Calculations with VASP at the HSE06 level furnish the density, volume per atom and band gap of the 7 crystals of space group Pmn2_1 collected in the following table. The mean atomic mass requires no calculation, being determined by the composition.

```
crystal    density (g/cm³)  volume per atom (Å³)  mean atomic mass (u)  band gap (eV)
AlCuTe2               5.15                  27.9                 86.43            1.0
CdAg2SnS4             4.80                  24.8                 71.89            1.5
CuAgSb2S4             5.02                  22.5                 67.90            1.7
CdAg2GeS4             4.73                  23.2                 66.13            1.8
Al2AsP                3.07                  21.6                 39.96            2.3
SiCN2                 3.20                   8.8                 17.03            2.7
CsPbIBr2              4.88                  42.7                125.36            3.6
```

The volume per atom is largest for CsPbIBr2, with 42.7 Å³, and smallest for SiCN2, with 8.8 Å³. A higher mean atomic mass tends to accompany a larger volume per atom in this table. The tendency does not hold for CuAgSb2S4 and CdAg2GeS4. Although the mean atomic mass of CuAgSb2S4 is higher (67.90 u as against 66.13 u), its volume per atom of 22.5 Å³ is smaller than the 23.2 Å³ of CdAg2GeS4.